**Crystals of space group P4mm, calculated elastic constant C12, formation energy and elastic constant C44**

The table below lists the elastic constant C12, formation energy and elastic constant C44 of 6 crystals of space group P4mm, calculated with PBE in Quantum ESPRESSO.

| crystal | C12 (GPa) | formation energy (eV/atom) | C44 (GPa) |
|---|---|---|---|
| CsTlICl | 11.80 | -1.39 | 1.4 |
| CsRbClF | 11.83 | -2.30 | 3.4 |
| TiSnPb2O6 | 91.96 | -1.84 | 18.1 |
| Ti2SnPbO6 | 33.33 | -2.30 | 28.2 |
| SrTi2PbO6 | 71.91 | -2.71 | 49.7 |
| Ba2TiPbO6 | 69.78 | -2.38 | 66.4 |

As a rule, the elastic constant C44 tends to be lower where the formation energy is higher. Compare TiSnPb2O6 and CsRbClF: TiSnPb2O6 has a higher formation energy, -1.84 eV/atom against -2.30 eV/atom, and still its elastic constant C44 of 18.1 GPa is higher than the 3.4 GPa of CsRbClF.